The table below lists the band gaps of 8 crystals of space group Fm-3m that contain tin, calculated with LDA (VWN) in FLEUR MaX-R8.1. The calculations were performed on crystal structures that had first been relaxed with r2SCAN. The column for the mean atomic mass is derived from the formula of each crystal rather than from the calculations.

```
crystal    mean atomic mass (u)  band gap (eV)
Ca2ZrSnO6                  38.6          3.654
ZrGe2SnO6                  45.1          1.559
Sr2ZrSnO6                  48.1          4.083
Ba2ZrSnO6                  58.1          3.992
ZrSnPb2O6                  72.0          2.456
Rh7Sn                     104.9          0.000
Pt7Sn                     185.5          0.000
Au7Sn                     187.2          0.000
```

Crystals with a larger band gap tend to have a lower mean atomic mass, although the relation is not strict. Compared with Ca2ZrSnO6, Sr2ZrSnO6 has the larger band gap (4.083 eV against 3.654 eV) and nevertheless the higher mean atomic mass (48.1 u against 38.6 u), contrary to the tendency. A mean band gap of 3.149 eV is found for the 5 crystals that contain oxygen, compared with 0.000 eV for the rest of the table. In the sequence Ca2ZrSnO6 3.654 eV, Sr2ZrSnO6 4.083 eV, Ba2ZrSnO6 3.992 eV, where only one element changes down a group, the band gap rises at some steps and falls at others.